**Crystals that contain oxygen, density of states near the Fermi level, formation energy and volume per atom**

The numbers in this table are calculated, not measured: density of states near the Fermi level, formation energy and volume per atom for 9 crystals that contain oxygen, from PBEsol runs in Quantum ESPRESSO.

```
crystal             DOS within 0.2 eV of the Fermi level (states/eV per atom)  formation energy (eV/atom)  volume per atom (Å³)
Zn2AgH3O (P4/mmm)                                                       0.114                      0.0235                  11.0
NbCrO4 (I-4m2)                                                          0.144                     -2.3850                  11.8
Sr2NbPbO6 (Fm-3m)                                                       0.184                     -2.3638                  14.9
CsGaSeO (Pmm2)                                                          0.214                     -1.0902                  24.8
InIO3 (P6_3)                                                            0.303                     -0.5129                  15.1
BaSrPb2O6 (P4mm)                                                        0.369                     -1.7304                  15.5
Zr2FePbO6 (P4/mmm)                                                      0.386                     -2.0985                  13.8
La2PtSnO6 (R-3)                                                         0.428                     -2.1327                  13.6
VRuO4 (Cmmm)                                                            0.575                     -1.7744                   9.9
```

We see no clear connection between volume per atom and formation energy for these crystals. Sr2NbPbO6 and InIO3 have nearly the same volume per atom (14.9 Å³ and 15.1 Å³) but clearly different formation energies: -2.3638 eV/atom and -0.5129 eV/atom.